Crystals of space group R-3: computed minimum direct gaps

The table below lists the minimum direct gaps of 7 crystals of space group R-3, calculated with HSE06@PBE in GPAW. The crystal structures had been relaxed beforehand with PBE, a different method from the one used here. The column with the mean atomic mass is derived from the formula, not from the calculated results.

```
crystal,minimum direct gap (eV),mean atomic mass (u)
MgSnO3,4.3,38
KSbN2O8,4.0,26
Ga2O3,4.2,37
MgGeO3,5.4,29
MgSiO3,7.8,20
LaMg2TaO6,6.1,46
LiTaO3,6.3,47
```

The largest minimum direct gap in the table is found for MgSiO3 (7.8 eV), and the smallest minimum direct gap for KSbN2O8 (4.0 eV). Within this table, mean atomic mass cannot be predicted from minimum direct gap in any evident way. A steady decrease in minimum direct gap is seen when one element is replaced by the next one down its group: MgSiO3 7.8 eV, MgGeO3 5.4 eV, MgSnO3 4.3 eV.